### Density and volume per atom of crystals that contain cobalt

The table below lists the density and volume per atom of 18 crystals that contain cobalt, calculated with MEAM in LAMMPS. The mean atomic mass was not a result of the calculations. It followed from the chemical formula.

| crystal | structure | mean atomic mass (u) | density (g/cm³) | volume per atom (Å³) |
|---|---|---|---|---|
| Co2Cu | I4/mcm | 60.47 | 7.988 | 12.6 |
| Co2Pd | I4/mmm | 74.76 | 10.097 | 12.3 |
| Al4CoNi3 | Pmmm | 42.87 | 5.985 | 11.9 |
| Mn2FeCo | F-43m | 56.16 | 7.947 | 11.7 |
| Mn2Fe4CoNi | Pmmm | 56.36 | 8.018 | 11.7 |
| Fe5Co | Cmmm | 56.36 | 8.051 | 11.6 |
| MnFe4Co2 | Fmm2 | 56.60 | 8.090 | 11.6 |
| MnFeCo | I4mm | 56.57 | 8.090 | 11.6 |
| Fe4Co3 | R3 | 57.17 | 8.232 | 11.5 |
| MnFeCoNi | P2/m | 57.10 | 8.250 | 11.5 |
| CoCu | P3m1 | 61.24 | 8.860 | 11.5 |
| FeCo | P2_1/m | 57.39 | 8.326 | 11.4 |
| Fe2CoNi2 | P4/m | 57.60 | 8.408 | 11.4 |
| Fe3Co4Ni | Amm2 | 57.74 | 8.438 | 11.4 |
| Fe2CoNi3 | C2 | 57.78 | 8.446 | 11.4 |
| FeCoNi | I4mm | 57.82 | 8.467 | 11.3 |
| Fe3Co3Ni4 | P4mm | 57.91 | 8.497 | 11.3 |
| CoNi | P4/nmm | 58.81 | 8.889 | 11.0 |

Co2Pd came out with the highest density, 10.097 g/cm³. At the other end, Al4CoNi3 gave 5.985 g/cm³. Crystals with a higher mean atomic mass generally had a higher density as well. The trend did not hold for Co2Cu compared with FeCo. Although Co2Cu had the higher mean atomic mass (60.47 u versus 57.39 u), its density (7.988 g/cm³) was lower than that of FeCo (8.326 g/cm³). Co2Cu came out less dense than FeCo despite heavier atoms. With density defined as mean atomic mass over volume per atom, this followed from its larger volume per atom, 12.6 Å³ compared with 11.4 Å³.